The calculations used PET-OMat-S as implemented in UPET. They were carried out for 6 crystals of space group I222 that contain selenium. The table gives the resulting lattice parameter c and density. The column of mean atomic mass was not calculated. It is derived from each formula.

\begin{tabular}{lrrr}
\hline
crystal & c (Å) & density (g/cm³) & mean atomic mass (u) \\
\hline
BaHg2SnSe4 & 8.433 & 6.5 & 121.64 \\
GaTlSe2 & 8.175 & 6.5 & 108.01 \\
BaAg2SnSe4 & 8.596 & 5.5 & 98.46 \\
AlGaIn2Se4 & 8.062 & 5.0 & 80.28 \\
Al2GaInSe4 & 8.063 & 4.5 & 69.30 \\
Li2VSe2 & 12.423 & 3.6 & 44.55 \\
\hline
\end{tabular}

The lattice parameters c and the densities of these crystals appear unrelated. The 3 crystals that contain gallium have a mean lattice parameter c of 8.100 Å. The others have a mean of 9.817 Å.